Bulk modulus, shear modulus and density of crystals of space group Imm2

This table holds calculated bulk modulus, shear modulus and density for 11 crystals of space group Imm2. The calculations used SevenNet-l3i5 and were run in SevenNet 0.13.0. The atomic mass column is taken from the formula. It was not calculated.

```json
[
  {"crystal": "AlGa2N3", "bulk modulus (GPa)": 177, "shear modulus (GPa)": 97, "mean atomic mass (u)": 34.7, "density (g/cm³)": 5.08},
  {"crystal": "HfWGeSnO8", "bulk modulus (GPa)": 199, "shear modulus (GPa)": 72, "mean atomic mass (u)": 56.8, "density (g/cm³)": 7.95},
  {"crystal": "AlGaCu2O4", "bulk modulus (GPa)": 159, "shear modulus (GPa)": 62, "mean atomic mass (u)": 36.0, "density (g/cm³)": 5.55},
  {"crystal": "Mg3ZnF8", "bulk modulus (GPa)": 90, "shear modulus (GPa)": 46, "mean atomic mass (u)": 24.2, "density (g/cm³)": 3.48},
  {"crystal": "SrRu2PbO6", "bulk modulus (GPa)": 167, "shear modulus (GPa)": 45, "mean atomic mass (u)": 59.3, "density (g/cm³)": 7.77},
  {"crystal": "AlGa2P3", "bulk modulus (GPa)": 78, "shear modulus (GPa)": 40, "mean atomic mass (u)": 43.2, "density (g/cm³)": 3.45},
  {"crystal": "SiGe", "bulk modulus (GPa)": 78, "shear modulus (GPa)": 39, "mean atomic mass (u)": 50.4, "density (g/cm³)": 3.81},
  {"crystal": "AlGa2As3", "bulk modulus (GPa)": 61, "shear modulus (GPa)": 29, "mean atomic mass (u)": 65.2, "density (g/cm³)": 4.55},
  {"crystal": "KRu2BiO6", "bulk modulus (GPa)": 153, "shear modulus (GPa)": 20, "mean atomic mass (u)": 54.6, "density (g/cm³)": 7.23},
  {"crystal": "AlGa2Sb3", "bulk modulus (GPa)": 32, "shear modulus (GPa)": 17, "mean atomic mass (u)": 88.6, "density (g/cm³)": 4.94},
  {"crystal": "ZnCdHgTe3", "bulk modulus (GPa)": 37, "shear modulus (GPa)": 14, "mean atomic mass (u)": 126.9, "density (g/cm³)": 6.16}
]
```

For AlGa2N3 the shear modulus is 97 GPa, the highest value here. For ZnCdHgTe3 it is 14 GPa, the lowest value. A higher bulk modulus tends to go with a higher shear modulus. This is a tendency, not a strict rule. KRu2BiO6 and AlGa2P3 go against this tendency. KRu2BiO6 has the higher bulk modulus of the two (153 GPa against 78 GPa). Yet its shear modulus is lower: 20 GPa against 40 GPa.